The gap between filled and empty levels, outward shift of the neighbours and maximum shift of a host atom below were calculated for 6 point defects in crystals that contain tellurium with r2SCAN, using VASP.

```
crystal     crystal structure                                             defect  gap between filled and empty levels (eV)  mean outward shift of neighbours (Å)  max. shift of a host atom (Å)
TlAgTe                   Pnma                       Tl vacancy, cell of 23 atoms                                       0.0                                -0.049                          0.204
SnTe                rock salt                Te-on-Sn antisite, cell of 32 atoms                                       0.0                                 0.080                          0.080
HgPbTeS                   R3m                        S vacancy, cell of 31 atoms                                       0.1                                -0.250                          1.091
ZnCd3Te4                 Amm2                Cd-on-Zn antisite, cell of 32 atoms                                       1.2                                 0.147                          0.162
As2Te3                      –  Te vacancy (site 2 of 2), sheet, cell of 29 atoms                                       1.3                                -0.350                          1.196
Mg2ZnCdTe4                 Cm                Cd-on-Zn antisite, cell of 32 atoms                                       1.9                                 0.153                          0.155
```

Outward shift of the neighbours and maximum shift of a host atom mostly run opposite: a larger outward shift of the neighbours usually comes with a smaller maximum shift of a host atom. Compare the Cd-on-Zn antisite in ZnCd3Te4 and the Te-on-Sn antisite in SnTe: the outward shift of the neighbours of the Cd-on-Zn antisite in ZnCd3Te4 is larger (0.147 Å against 0.080 Å), but its maximum shift of a host atom is larger (0.162 Å against 0.080 Å). The outward shift of the neighbours ranges from -0.350 Å for the Te vacancy in As2Te3 to 0.153 Å for the Cd-on-Zn antisite in Mg2ZnCdTe4.